Computed ionisation energy and minimum direct gap of selected films that contain arsenic

For 6 films that contain arsenic, ionisation energy and minimum direct gap were computed at the PBE+D3(BJ) level using SIESTA 5.4.2 and are summarized in the table. The calculations used structures relaxed at the r2SCAN level.

| crystal | crystal structure | film | ionisation energy (eV) | minimum direct gap (eV) |
|---|---|---|---|---|
| Al2AsP(11-20) | R3m | 7.9 Å | 5.4 | 1.58 |
| GaAlAs2(11-20) | R3m | 10.1 Å | 5.0 | 1.22 |
| In3AsP2(11-20) | P3m1 | 8.5 Å | 5.0 | 1.30 |
| In5Sb2AsP2(010) | Cm | 8.7 Å | 4.7 | 1.10 |
| Ga6Sb2AsP3(100) | C2 | 18.4 Å | 4.7 | 0.82 |
| CaAgAs(11-20) | P6_3/mmc | 8.8 Å | 3.7 | 0.37 |

The minimum direct gap ranges from 0.37 eV for CaAgAs(11-20) to 1.58 eV for Al2AsP(11-20). In most cases the minimum direct gap is larger where the ionisation energy is higher.